## Survey of surface energy and band gap across films with (11-20) faces

This table reports calculated surface energy and band gap for 8 films with (11-20) faces. All values come from r2SCAN calculations performed in VASP.

```
crystal          crystal structure   film  surface energy (J/m²)  band gap (eV)
Zn2TeSe(11-20)                 R3m  4.1 Å                    0.3           2.89
SrGe2(11-20)             CdI2 type  6.2 Å                    0.7           0.00
LaCuO2(11-20)                 R-3m  7.6 Å                    0.8           2.35
CuRhO2(11-20)                 R-3m  4.6 Å                    1.6           0.00
CdHgTeS(11-20)                P3m1  8.7 Å                    0.1           1.42
Ag3Pd(11-20)                 P-6m2  5.6 Å                    1.2           0.00
Ag(11-20)                 P6_3/mmc  7.2 Å                    1.0           0.00
SrHfB2C2(11-20)              P-3m1  4.4 Å                    1.1           0.00
```

The data suggest an inverse tendency: where the surface energy is higher, the band gap is usually smaller. Zn2TeSe(11-20) and CdHgTeS(11-20) go against this tendency. Zn2TeSe(11-20) has the higher surface energy of the two (0.3 J/m² against 0.1 J/m²). Yet its band gap is larger: 2.89 eV against 1.42 eV. CuRhO2(11-20) shows the highest surface energy in the set, 1.6 J/m², while the lowest surface energy, 0.1 J/m², is found for CdHgTeS(11-20).